Listed below are 17 films with (11-20) faces that contain phosphorus together with their ionisation energy and band gap, as calculated in CP2K 2026.2 at the LDA level. Note for reference: the atomic positions and cells were relaxed with PBE before these calculations were run.

```json
[
  {"crystal": "AlP(11-20)", "crystal structure": "wurtzite", "film": "3.9 Å", "ionisation energy (eV)": 6.1, "band gap (eV)": 2.16},
  {"crystal": "Al5AsP4(11-20)", "crystal structure": "R3m", "film": "7.8 Å", "ionisation energy (eV)": 5.8, "band gap (eV)": 1.29},
  {"crystal": "Al3SbAsP(11-20)", "crystal structure": "P3m1", "film": "4.1 Å", "ionisation energy (eV)": 5.7, "band gap (eV)": 1.87},
  {"crystal": "Al5SbAs3P(11-20)", "crystal structure": "R3m", "film": "4.1 Å", "ionisation energy (eV)": 5.7, "band gap (eV)": 1.89},
  {"crystal": "GaAlP2(11-20)", "crystal structure": "P3m1", "film": "11.7 Å", "ionisation energy (eV)": 5.7, "band gap (eV)": 1.42},
  {"crystal": "Al2SbP(11-20)", "crystal structure": "R3m", "film": "4.1 Å", "ionisation energy (eV)": 5.7, "band gap (eV)": 1.85},
  {"crystal": "Al3InP4(11-20)", "crystal structure": "P3m1", "film": "9.9 Å", "ionisation energy (eV)": 5.7, "band gap (eV)": 1.56},
  {"crystal": "AlGa2P3(11-20)", "crystal structure": "P3m1", "film": "5.8 Å", "ionisation energy (eV)": 5.7, "band gap (eV)": 0.46},
  {"crystal": "AlGaPN(11-20)", "crystal structure": "P3m1", "film": "3.5 Å", "ionisation energy (eV)": 5.7, "band gap (eV)": 2.31},
  {"crystal": "Al2AsP(11-20)", "crystal structure": "R3m", "film": "9.9 Å", "ionisation energy (eV)": 5.6, "band gap (eV)": 0.86},
  {"crystal": "Al2Ga2AsP3(11-20)", "crystal structure": "R3m", "film": "9.8 Å", "ionisation energy (eV)": 5.5, "band gap (eV)": 0.92},
  {"crystal": "Al2Ga2PN3(11-20)", "crystal structure": "P3m1", "film": "5.0 Å", "ionisation energy (eV)": 5.4, "band gap (eV)": 1.10},
  {"crystal": "Ga5As2P3(11-20)", "crystal structure": "R3m", "film": "7.9 Å", "ionisation energy (eV)": 5.3, "band gap (eV)": 1.11},
  {"crystal": "In3AsP2(11-20)", "crystal structure": "P3m1", "film": "8.5 Å", "ionisation energy (eV)": 5.3, "band gap (eV)": 0.97},
  {"crystal": "In5Sb2As2P(11-20)", "crystal structure": "R3m", "film": "6.7 Å", "ionisation energy (eV)": 5.0, "band gap (eV)": 0.46},
  {"crystal": "K2Pb2SbP(11-20)", "crystal structure": "P3m1", "film": "4.4 Å", "ionisation energy (eV)": 3.8, "band gap (eV)": 0.78},
  {"crystal": "K4ZnP2(11-20)", "crystal structure": "R-3m", "film": "14.1 Å", "ionisation energy (eV)": 3.0, "band gap (eV)": 0.36}
]
```

The band gap and the ionisation energy tend to rise together: a larger band gap mostly goes with a higher ionisation energy. The trend does not hold for Ga5As2P3(11-20) and AlGa2P3(11-20). Although the band gap of Ga5As2P3(11-20) is larger (1.11 eV against 0.46 eV), its ionisation energy of 5.3 eV is lower than the 5.7 eV of AlGa2P3(11-20).